For 14 crystals that contain oxygen, the minimum direct gap and density were calculated with PBEsol, using VASP. The results are given in the table below. The mean atomic mass is not a result of the calculations, but follows directly from the formula.

```json
[
  {"crystal": "NbZn2AsO7 (C2/m)", "minimum direct gap (eV)": 3.044, "mean atomic mass (u)": 37.3, "density (g/cm³)": 4.9},
  {"crystal": "CsLiNb2O6 (P4/mmm)", "minimum direct gap (eV)": 1.489, "mean atomic mass (u)": 42.2, "density (g/cm³)": 5.4},
  {"crystal": "Mg4GeSnO8 (P3m1)", "minimum direct gap (eV)": 2.633, "mean atomic mass (u)": 29.8, "density (g/cm³)": 4.3},
  {"crystal": "NaLiTiMoO6 (R3)", "minimum direct gap (eV)": 2.407, "mean atomic mass (u)": 27.0, "density (g/cm³)": 4.2},
  {"crystal": "La2SO6 (C2/c)", "minimum direct gap (eV)": 5.016, "mean atomic mass (u)": 45.1, "density (g/cm³)": 5.6},
  {"crystal": "Mg4ZrGeO8 (C2/m)", "minimum direct gap (eV)": 2.752, "mean atomic mass (u)": 27.8, "density (g/cm³)": 4.1},
  {"crystal": "ScPb2BiO6 (Fm-3m)", "minimum direct gap (eV)": 1.942, "mean atomic mass (u)": 76.4, "density (g/cm³)": 9.0},
  {"crystal": "Ba2HfTiO6 (Pmm2)", "minimum direct gap (eV)": 2.670, "mean atomic mass (u)": 59.7, "density (g/cm³)": 7.3},
  {"crystal": "Zn2SnO4 (Pbam)", "minimum direct gap (eV)": 1.290, "mean atomic mass (u)": 44.8, "density (g/cm³)": 6.4},
  {"crystal": "Y3TaO7 (C222_1)", "minimum direct gap (eV)": 3.756, "mean atomic mass (u)": 50.9, "density (g/cm³)": 6.4},
  {"crystal": "Zr2SnPb3O9 (Cm)", "minimum direct gap (eV)": 2.980, "mean atomic mass (u)": 71.1, "density (g/cm³)": 8.3},
  {"crystal": "BaHfAl2O6 (I-42m)", "minimum direct gap (eV)": 3.395, "mean atomic mass (u)": 46.6, "density (g/cm³)": 7.2},
  {"crystal": "InCuSi2O6 (C2/c)", "minimum direct gap (eV)": 1.447, "mean atomic mass (u)": 33.1, "density (g/cm³)": 3.8},
  {"crystal": "WSi3Pb3O12 (R3)", "minimum direct gap (eV)": 3.791, "mean atomic mass (u)": 56.9, "density (g/cm³)": 5.8}
]
```

Among these crystals, the density of ScPb2BiO6 is the highest, at 9.0 g/cm³. That of InCuSi2O6 is the lowest, at 3.8 g/cm³. The table shows a tendency for the mean atomic mass to be higher in crystals whose density is higher. One exception concerns NaLiTiMoO6 and InCuSi2O6. The density is higher for NaLiTiMoO6 (4.2 g/cm³) than for InCuSi2O6 (3.8 g/cm³), while the mean atomic mass of NaLiTiMoO6, at 27.0 u, is lower than that of InCuSi2O6, at 33.1 u. Density is the mean atomic mass divided by the volume per atom. The volume per atom is 14.351 Å³ for InCuSi2O6 and 10.785 Å³ for NaLiTiMoO6, so the atoms of InCuSi2O6, though heavier, are spread over enough room to give it the lower density. The 3 crystals that contain lead have a mean density of 7.7 g/cm³, while the others have a mean of 5.4 g/cm³.